## Volume per atom, minimum optical phonon frequency and maximum zone-centre phonon frequency without LO shift in crystals of space group P6_3mc, computed values

Calculated values only: volume per atom, minimum optical phonon frequency and maximum zone-centre phonon frequency without LO shift of 16 crystals of space group P6_3mc, obtained with VASP 6.6.1 at the rev-vdW-DF2 level.

```
crystal,volume per atom (Å³),min. optical phonon at Γ (cm⁻¹),"max. phonon at Γ, no LO shift (cm⁻¹)"
WSeS,19.21,24.9,409
BiSCl,28.01,19.3,265
PbCl2,30.33,24.9,188
GePBr,23.26,-64.6,337
PbI2,42.48,15.0,123
MoTeSe,22.76,26.6,315
Ga2TeSe,27.89,20.9,283
In2TeSe,33.18,18.6,204
PbBr2,35.39,20.3,143
GeS,22.32,46.0,330
SnSeS,24.79,23.3,310
SnS2,23.05,28.7,344
LaTeCl,33.22,44.2,186
Al2TeSe,28.23,19.0,435
SbTeCl,31.17,22.9,214
ReTeS,20.66,20.4,370
```

The volume per atom ranges from 19.21 Å³ for WSeS to 42.48 Å³ for PbI2. The volume per atom mostly runs against the maximum zone-centre phonon frequency without LO shift here, with some exceptions.

Compare Al2TeSe with MoTeSe. The maximum zone-centre phonon frequency without LO shift of Al2TeSe is 435 cm⁻¹, that of MoTeSe 315 cm⁻¹, and yet the volume per atom of Al2TeSe (28.23 Å³) is larger than that of MoTeSe (22.76 Å³). Averaged over the 3 crystals that contain lead, the volume per atom is 36.07 Å³, against 25.98 Å³ for the rest. Down one group of the periodic table the volume per atom changes direction along the way: Al2TeSe 28.23 Å³, Ga2TeSe 27.89 Å³, In2TeSe 33.18 Å³. For the phonon table: imaginary frequencies are given as negative numbers. If one is present, this form of the structure is not stable.